Crystals of space group P6_3mc: minimum direct gaps

Listed below are 6 crystals of space group P6_3mc with their minimum direct gaps. The values were calculated in GPAW 26.7.0 at the revPBE level. The crystal structures had been relaxed with PBE before these calculations. The mean atomic mass was obtained from the formula of each crystal, not from the calculations.

```
crystal   mean atomic mass (u)  minimum direct gap (eV)
SiGe3                    61.49                    0.147
MgCd2Se3                 81.01                    1.105
CdS                      72.23                    1.187
MgZn2O3                  33.84                    1.378
ZnS                      48.72                    2.132
SiC3                     16.03                    3.377
```

No crystal in the table had a minimum direct gap above that of SiC3, which was 3.377 eV, or below that of SiGe3, which was 0.147 eV. Crystals with a larger minimum direct gap mostly had a lower mean atomic mass. MgCd2Se3 and SiGe3 went against this. With a minimum direct gap of 1.105 eV, MgCd2Se3 exceeded SiGe3, at 0.147 eV, yet the mean atomic mass of MgCd2Se3 was 81.01 u and thus higher than the 61.49 u of SiGe3.